**Fermi velocity, density of states near the Fermi level and mean nearest-neighbour distance for a set of crystals that contain magnesium**

For 18 crystals that contain magnesium, the table gives Fermi velocity, density of states near the Fermi level and mean nearest-neighbour distance as calculated with PBE in GPAW 26.7.0.

| crystal | structure | mean Fermi velocity (×10⁵ m/s) | DOS within 0.2 eV of the Fermi level (states/eV per atom) | mean nearest-neighbour distance (Å) |
|---|---|---|---|---|
| MgInAg2 | Heusler | 13.75 | 0.215 | 2.9250 |
| MgZn | CsCl type | 13.01 | 0.329 | 2.8586 |
| LiMg2Zn | Heusler | 10.92 | 0.258 | 2.8684 |
| LiMgHgPd | F-43m | 9.43 | 0.358 | 2.8255 |
| Mg2CuGe | F-43m | 9.13 | 0.438 | 2.8409 |
| MgCuSb | half-Heusler | 6.61 | 0.152 | 2.7047 |
| LiMgBi | half-Heusler | 6.39 | 0.265 | 2.8419 |
| MgIrSb2 | R3m | 5.17 | 0.589 | 2.6039 |
| MgIrP2 | R3m | 5.03 | 0.494 | 2.3231 |
| MgIrAs2 | R3m | 4.74 | 0.535 | 2.4254 |
| MgCuBiBr | P4/mmm | 4.73 | 0.563 | 2.7148 |
| MgPtAs2 | R3m | 4.54 | 0.589 | 2.4496 |
| MgRuSb2 | R3m | 4.03 | 0.742 | 2.6782 |
| MgCuPCl | P4/mmm | 3.72 | 0.683 | 2.4486 |
| MgRuAs2 | R3m | 3.29 | 0.915 | 2.4199 |
| Ca3Mg | Fm-3m | 3.18 | 1.203 | 3.6057 |
| La2MgCu | P4/mmm | 2.90 | 1.159 | 3.2409 |
| MgReAs2 | R3m | 2.47 | 0.950 | 2.4403 |

The highest Fermi velocity in the table belongs to MgInAg2, 13.75 ×10⁵ m/s, the lowest to MgReAs2, 2.47 ×10⁵ m/s. In most cases, the crystals with the higher Fermi velocity have the lower density of states near the Fermi level.

Exceptions exist. For MgZn, the Fermi velocity is 13.01 ×10⁵ m/s and the density of states near the Fermi level 0.329 states/eV per atom, for MgCuSb they are 6.61 ×10⁵ m/s and 0.152 states/eV per atom, so the Fermi velocity of MgZn is higher while its density of states near the Fermi level is higher. In the series MgIrP2 5.03 ×10⁵ m/s, MgIrAs2 4.74 ×10⁵ m/s, MgIrSb2 5.17 ×10⁵ m/s, one element moves down its group, but the Fermi velocity does not change in one direction throughout.